### Elastic constant C13, elastic constant C12, minimum optical phonon frequency and elastic constant C11 of crystals that contain tantalum from calculation

This table gives the elastic constant C13, elastic constant C12, minimum optical phonon frequency and elastic constant C11 of 11 crystals that contain tantalum. Every value was computed with LDA using VASP 6.6.1.

```
crystal             C13 (GPa)  C12 (GPa)  min. optical phonon at Γ (cm⁻¹)  C11 (GPa)
TaMoC2 (P-6m2)          176.4     234.62                            163.8        580
Ta2VN3 (R32)            171.9     236.23                            233.1        664
TaSi2C3 (I-4m2)         164.8      78.50                            147.6        407
Ta2VN3 (P-6)            157.1     240.63                            153.6        548
LuTaO4 (I-4m2)          137.2     102.79                             68.8        405
TaAs (I4_1md)           136.6     176.73                            126.6        322
TaAl2Ni (I-4m2)         131.8     181.73                            123.0        213
Li2TaSbO6 (R3)          103.8      53.96                            173.9        271
NaTaO2 (P6_3/mmc)        68.3     120.95                             61.6        437
LiTaO2 (P6_3/mmc)        54.5     127.00                             55.5        504
Cs2RbTaSe8 (I-42m)       10.0      19.31                             12.3         43
```

Values of elastic constant C12 range from 19.31 GPa for Cs2RbTaSe8 up to 240.63 GPa for Ta2VN3 (P-6). Across the table, elastic constant C11 mostly increases along with elastic constant C12, so a higher elastic constant C12 tends to mean a higher elastic constant C11. TaAl2Ni and TaSi2C3 run against this tendency: TaAl2Ni has the higher elastic constant C12 of the two (181.73 GPa against 78.50 GPa), yet its elastic constant C11 is lower (213 GPa against 407 GPa).